**Crystals of space group Pm and their formation energy, effective electron mass and effective hole mass**

Here we collect the formation energy, effective electron mass and effective hole mass of 16 crystals of space group Pm. The values come from calculations with PBEsol, run in VASP 6.6.1.

<table>
<tr><th>crystal</th><th>formation energy (eV/atom)</th><th>electron mass (mₑ)</th><th>hole mass (mₑ)</th></tr>
<tr><td>Cd2SeSO6</td><td>-1.13</td><td>0.99</td><td>1.3</td></tr>
<tr><td>YSc2AlN4</td><td>-1.66</td><td>0.70</td><td>0.5</td></tr>
<tr><td>Ga4As2BrCl</td><td>-0.27</td><td>0.42</td><td>0.6</td></tr>
<tr><td>ZrSiGeSnO8</td><td>-2.36</td><td>0.37</td><td>1.7</td></tr>
<tr><td>ZnSiH2O4</td><td>-1.80</td><td>0.36</td><td>1.3</td></tr>
<tr><td>Al6GaBN8</td><td>-1.27</td><td>0.34</td><td>0.8</td></tr>
<tr><td>Ge2SiN4</td><td>-0.54</td><td>0.33</td><td>1.5</td></tr>
<tr><td>In4TeSeS2</td><td>-0.42</td><td>0.26</td><td>0.4</td></tr>
<tr><td>CdGeH2O4</td><td>-1.36</td><td>0.25</td><td>1.5</td></tr>
<tr><td>MgZnGa2In2O8</td><td>-1.92</td><td>0.22</td><td>1.8</td></tr>
<tr><td>Mg3ZnCdTe5</td><td>-0.63</td><td>0.13</td><td>0.3</td></tr>
<tr><td>MgZn5TeSe3S2</td><td>-0.72</td><td>0.12</td><td>0.3</td></tr>
<tr><td>Ga10SbAs2P7</td><td>-0.32</td><td>0.10</td><td>0.2</td></tr>
<tr><td>Al2Ga2InAs3P2</td><td>-0.35</td><td>0.08</td><td>0.2</td></tr>
<tr><td>AlGa2InAs2P2</td><td>-0.32</td><td>0.08</td><td>0.1</td></tr>
<tr><td>Al4GaIn5As6P4</td><td>-0.30</td><td>0.06</td><td>0.1</td></tr>
</table>

The effective electron mass and the effective hole mass tend to rise together. A larger effective electron mass usually goes with a larger effective hole mass. YSc2AlN4 and MgZnGa2In2O8 break the pattern. The effective electron mass is 0.70 mₑ for YSc2AlN4 and 0.22 mₑ for MgZnGa2In2O8. The effective hole mass is 0.5 mₑ for YSc2AlN4 and 1.8 mₑ for MgZnGa2In2O8, so that of YSc2AlN4 is smaller. The mean effective electron mass is 0.08 mₑ for the 4 crystals that contain phosphorus. It is 0.37 mₑ for the remaining ones. The effective electron mass ranges from 0.06 mₑ for Al4GaIn5As6P4 to 0.99 mₑ for Cd2SeSO6.

Some of these crystals exist only on paper. Calculations of this kind do not show which of them can be made.